Point defects in crystals that contain germanium: substitution energy, change in volume per atom, maximum gap near the Fermi level and distance to the site's neighbours

Calculated substitution energy, change in volume per atom, maximum gap near the Fermi level and distance to the site's neighbours for 7 point defects in crystals that contain germanium. Method: LDA. Code: VASP.

| crystal | crystal structure | defect | substitution energy (eV) | change in volume (%) | max. gap near the Fermi level (eV) | mean distance to neighbours (Å) |
|---|---|---|---|---|---|---|
| SiGeO4 | P-42_1m | Al-doped, cell of 24 atoms | -2.2 | -0.5 | 3.7 | 1.87 |
| Ge3N4 | Fd-3m | V-doped, cell of 28 atoms | -0.5 | 0.5 | 1.4 | 1.87 |
| Si2GeO6 | C2 | Ga-doped, cell of 36 atoms | 2.2 | 1.0 | 4.6 | 1.81 |
| Si7Ge | R3m | Sb-doped, cell of 32 atoms | 1.0 | 1.2 | 0.3 | 2.55 |
| SiGe | P3m1 | Sn-doped, cell of 36 atoms | 0.4 | 1.4 | 0.2 | 2.53 |
| SrLi2GeS4 | I-42m | Bi-doped, +0.8% biaxial strain in the (001) plane, cell of 32 atoms | 2.2 | 2.0 | 1.1 | 2.53 |
| Si2GeN4 | R3m | Sb-doped, cell of 28 atoms | 4.0 | 3.9 | 2.0 | 2.01 |

Ga-doped Si2GeO6 has the largest maximum gap near the Fermi level in the table, 4.6 eV. Sn-doped SiGe has the smallest, 0.2 eV. Crystals with a larger maximum gap near the Fermi level mostly have a smaller distance to the site's neighbours. Not without exceptions. One case that does not fit: Sb-doped Si7Ge against Sn-doped SiGe. The maximum gap near the Fermi level of Sb-doped Si7Ge is larger (0.3 eV against 0.2 eV). Its distance to the site's neighbours is larger (2.55 Å against 2.53 Å). All defects here are neutral. Energies refer to exchange of atoms with the pure elements.